Below are calculated values of the ionisation energy, band gap and surface energy for 9 films with (100) faces, obtained with PBEsol in Quantum ESPRESSO.

\begin{tabular}{lrrrrr}
\hline
crystal & crystal structure & film & ionisation energy (eV) & band gap (eV) & surface energy (J/m²) \\
\hline
Cu2AgCl3(100) & I-4m2 & 5.7 Å & 5.063 & 1.1 & 0.04 \\
NaN3(100) & C2/m & 14.8 Å & 5.563 & 4.1 & 0.15 \\
Zn5Te2Se3(100) & Imm2 & 8.2 Å & 5.475 & 1.8 & 0.35 \\
NaLaCd4P4(100) & P2/m & 14.0 Å & 4.326 & 0.9 & 0.54 \\
AlIn2As3(100) & I-4m2 & 8.4 Å & 5.014 & 1.0 & 0.61 \\
AlGaInAs3(100) & Imm2 & 8.2 Å & 5.001 & 0.9 & 0.65 \\
GaInP2(100) & Pmn2\_1 & 10.0 Å & 5.258 & 1.0 & 0.75 \\
AlB2PN2(100) & Imm2 & 5.3 Å & 4.417 & 0.3 & 0.83 \\
YSc2InN4(100) & I4/mmm & 11.6 Å & 3.828 & 0.9 & 1.04 \\
\hline
\end{tabular}

At one end of the range sits NaN3(100), whose band gap is 4.1 eV, and at the other end sits AlB2PN2(100), with 0.3 eV. As a rule, though not in every case, the crystals with a higher ionisation energy are also those with a larger band gap. AlB2PN2(100) and YSc2InN4(100) run against this tendency. Although the ionisation energy of AlB2PN2(100) is higher, 4.417 eV as against 3.828 eV, its band gap (0.3 eV) is smaller than that of YSc2InN4(100) (0.9 eV).